## Table of minimum direct gaps for crystals of three elements

For 6 crystals of three elements, we report the minimum direct gaps as obtained from calculations with HSE06@PBE, run in GPAW 26.7.0. The crystal structures used here had already been relaxed with PBE before these calculations were run. The mean atomic mass is included for reference and comes from the formula, not from the calculations.

| crystal | structure | minimum direct gap (eV) | mean atomic mass (u) |
|---|---|---|---|
| Zr3Sn3N8 | R-3m | 2.8 | 53.0 |
| La4S3N2 | Pnnm | 2.7 | 75.5 |
| NbGaC2 | P6_3mc | 1.8 | 46.7 |
| SiSb2O5 | Cmc2_1 | 3.8 | 44.0 |
| SrZrO3 | cubic perovskite | 5.5 | 45.4 |
| Li2CO3 | P6_3/m | 7.5 | 12.3 |

Of all entries, Li2CO3 has the largest minimum direct gap, at 7.5 eV, while NbGaC2 has the smallest minimum direct gap, at 1.8 eV. A larger minimum direct gap mostly goes together with a lower mean atomic mass in this set, with some exceptions. One departure from this trend is Zr3Sn3N8: its minimum direct gap of 2.8 eV is larger than that of NbGaC2 (1.8 eV), yet its mean atomic mass, 53.0 u, is higher than the 46.7 u of NbGaC2. Splitting the table into the 3 crystals that contain oxygen and all others gives mean minimum direct gaps of 5.6 eV and 2.4 eV, respectively.